The table below lists the defect formation energy and density of states near the Fermi level of 6 point defects in crystals that contain iridium, as calculated with LDA in Quantum ESPRESSO 7.5.

| crystal | crystal structure | defect | defect formation energy (eV) | DOS within 0.4 eV of the Fermi level (states/eV per atom) |
|---|---|---|---|---|
| IrRu | WC type | Ir vacancy, cell of 35 atoms | 2.37 | 0.9 |
| Ti4NbIr2Re | R-3m | Re-on-Ir antisite, cell of 32 atoms | 1.30 | 0.7 |
| TiIrRu2O8 | Cmm2 | Ru vacancy (site 1 of 2), cell of 23 atoms | 4.18 | 0.6 |
| RhIr3O8 | Cmmm | Ir vacancy (site 2 of 2), cell of 23 atoms | 4.16 | 0.5 |
| Al3Rh2Ir | Cmmm | Al-on-Ir antisite, cell of 24 atoms | 2.24 | 0.3 |
| AlIr | CsCl type | N interstitial, cell of 33 atoms | 2.70 | 0.2 |

The highest defect formation energy in the table is found for the Ru vacancy in TiIrRu2O8, at 4.18 eV, and the lowest defect formation energy for the Re-on-Ir antisite in Ti4NbIr2Re, at 1.30 eV. If the crystals are sorted by defect formation energy, the values of density of states near the Fermi level show no recognisable trend.

Neutral defects are considered, and the energies are referred to the pure elements as the source and sink of atoms.